Reading a table of outward shift of the neighbours and gap between filled and empty levels for point defects in crystals that contain selenium

Each row of the table is one of 8 point defects in crystals that contain selenium, and the columns give the outward shift of the neighbours and gap between filled and empty levels. These values were obtained by calculation with r2SCAN in the unnamed code.

```
crystal	crystal structure	defect	mean outward shift of neighbours (Å)	gap between filled and empty levels (eV)
Zn2TeSe	P-4m2	Zn-on-Te antisite, cell of 32 atoms	-0.21	1.334
Y4Te4SeS	Imm2	Se-on-Te antisite (5-fold site), cell of 30 atoms	-0.11	1.018
In4SeS5	C2	S-on-Se antisite, cell of 40 atoms	-0.07	0.757
ZnCd4Te4Se	I-4m2	Cd-on-Te antisite (next to 2 Cd and 2 Zn), cell of 30 atoms	-0.05	0.348
VSeO4	P2_1/c	O vacancy (next to 1 Se and 2 V), cell of 47 atoms	-0.03	0.893
ScAsSe	I4/mmm	Sc vacancy, cell of 29 atoms	0.02	0.000
InSbSe3	–	Sb-on-Se antisite (next to 3 In and 3 Sb), sheet, cell of 35 atoms	0.07	0.000
Sn3Pb3Se5S	P3m1	Pb vacancy (site 2 of 3), cell of 35 atoms	0.09	0.000
```

The largest outward shift of the neighbours belongs to the Pb vacancy in Sn3Pb3Se5S (0.09 Å), the smallest to the Zn-on-Te antisite in Zn2TeSe (-0.21 Å). There is a tendency here, though not a strict law. A larger outward shift of the neighbours generally goes with a smaller gap between filled and empty levels. The trend breaks for the O vacancy in VSeO4 and the S-on-Se antisite in In4SeS5: the O vacancy in VSeO4 has a larger outward shift of the neighbours (-0.03 Å, against -0.07 Å for the S-on-Se antisite in In4SeS5), but the gap between filled and empty levels of the O vacancy in VSeO4 is larger, at 0.893 eV against 0.757 eV. If we take only the crystals that contain tellurium, there are 3 of them, and their mean outward shift of the neighbours is -0.12 Å. The remaining ones come to 0.02 Å.